# Values of maximum atomic spin moment and gap between filled and empty levels in point defects in crystals that contain oxygen

For 11 point defects in crystals that contain oxygen, the maximum atomic spin moment and gap between filled and empty levels given below were calculated with HSEsol using the unnamed plane-wave code. Before these calculations, the structures had been relaxed using r2SCAN.

| crystal | crystal structure | defect | max. spin moment of an atom (μB) | gap between filled and empty levels (eV) |
|---|---|---|---|---|
| LaYO3 | P-3m1 | Sr-doped, cell of 30 atoms | 0.2 | 0.00 |
| Mg2HfGeO6 | R3 | Ge vacancy, cell of 39 atoms | 0.7 | 0.00 |
| TiZnO3 | R-3 | Zn vacancy, cell of 39 atoms | 0.3 | 0.00 |
| TiO2 | P4_2/mnm | H-doped, cell of 24 atoms | 0.3 | 0.29 |
| BaCaW2O8 | I-4 | In-doped, cell of 48 atoms | 0.3 | 1.03 |
| Sc2AlGaO6 | R3 | Sn-doped, cell of 40 atoms | 0.2 | 1.20 |
| TaAlO4 | Pbcn | W-doped, cell of 48 atoms | 0.4 | 1.43 |
| La4Zr3HfO14 | R-3m | F-doped, cell of 44 atoms | 0.1 | 1.51 |
| K2CO3 | C2/c | 8.33% B | 0.2 | 1.56 |
| TaNbO5 | Pm | N-doped, cell of 28 atoms | 0.6 | 2.16 |
| MgNiO3 | R-3 | H interstitial, cell of 41 atoms | 0.9 | 2.55 |

No consistent trend connects the gap between filled and empty levels with the maximum atomic spin moment in this table. The H interstitial in MgNiO3 shows the largest maximum atomic spin moment in the table (0.9 μB), while F-doped La4Zr3HfO14 shows the smallest maximum atomic spin moment (0.1 μB).